**Results for crystals of space group P-3m1 that contain ruthenium: density and mean nearest-neighbour distance**

For 9 crystals of space group P-3m1 that contain ruthenium, the density and mean nearest-neighbour distance were calculated with r2SCAN, using VASP 6.6.1. The values are collected below. The column for mean atomic mass is taken from the formula alone.

\begin{tabular}{lrrr}
\hline
crystal & density (g/cm³) & mean atomic mass (u) & mean nearest-neighbour distance (Å) \\
\hline
PdRu & 12.1 & 103.7 & 2.6423 \\
HfRuN2 & 11.6 & 76.9 & 2.1501 \\
IrRu3 & 15.0 & 123.9 & 2.6424 \\
NiRu5 & 11.9 & 94.0 & 2.5935 \\
HfRu2N3 & 11.4 & 70.4 & 2.1591 \\
Hf2AlRu3 & 12.2 & 114.5 & 2.6562 \\
Ba3CaRu2O9 & 6.4 & 53.2 & 2.1471 \\
Ba3CaRu2Se9 & 5.6 & 91.0 & 2.6946 \\
Ba3CaRu2S9 & 4.5 & 62.8 & 2.5699 \\
\hline
\end{tabular}

The density is highest for IrRu3 (15.0 g/cm³) and lowest for Ba3CaRu2S9 (4.5 g/cm³). The mean atomic mass and the density tend to go together. A higher mean atomic mass usually comes with a higher density. Ba3CaRu2Se9 and HfRu2N3 go the other way. Although the mean atomic mass of Ba3CaRu2Se9 is higher (91.0 u versus 70.4 u), its density of 5.6 g/cm³ is lower than the 11.4 g/cm³ found for HfRu2N3. Volume per atom: 26.96 Å³ for Ba3CaRu2Se9, 10.22 Å³ for HfRu2N3. This explains why Ba3CaRu2Se9 is the less dense of the two although its atoms are heavier. Density is mass over volume, and here the volume wins. The 3 crystals that contain calcium have a mean density of 5.5 g/cm³, the others one of 12.4 g/cm³. Replacing one element by the next heavier one of its group changes the density in both directions: Ba3CaRu2O9 6.4 g/cm³, Ba3CaRu2S9 4.5 g/cm³, Ba3CaRu2Se9 5.6 g/cm³.

A calculation of this type cannot show that a crystal can be made. Several of the crystals here are so far only on paper.